**Change in volume per atom, distance to the site's neighbours and maximum gap near the Fermi level for a set of point defects in crystals that contain gallium**

Set out below are the change in volume per atom, distance to the site's neighbours and maximum gap near the Fermi level of 7 point defects in crystals that contain gallium. Every value was calculated with GPAW, using PBEsol.

| crystal | crystal structure | defect | change in volume (%) | mean distance to neighbours (Å) | max. gap near the Fermi level (eV) |
|---|---|---|---|---|---|
| Ga2CdSe4 | I-4 | Au-doped, cell of 35 atoms | -0.471 | 2.561 | 0.95 |
| AlGa2As3 | I-4m2 | 6.67% Ge, −1.2% biaxial strain in the (001) plane | 0.254 | 2.428 | 0.81 |
| NaGaS2 | I-42d | Cd-doped, cell of 32 atoms | 0.321 | 2.669 | 1.77 |
| Ga3AlAs4 | Pm | Si-doped, cell of 32 atoms | -0.027 | 2.401 | 0.64 |
| Ga7Te10 | R32 | I-doped, cell of 34 atoms | 0.219 | 2.880 | 0.84 |
| GaAs | zinc blende | 25% Si | -0.576 | 2.415 | 0.59 |
| Ga2CdS4 | I-4 | 10% Si | 0.823 | 2.167 | 2.09 |

The distance to the site's neighbours is largest for I-doped Ga7Te10, with 2.880 Å, and smallest for Ga2CdS4 with 10% Si, with 2.167 Å. One looks in vain here for a systematic link between the distance to the site's neighbours and the maximum gap near the Fermi level.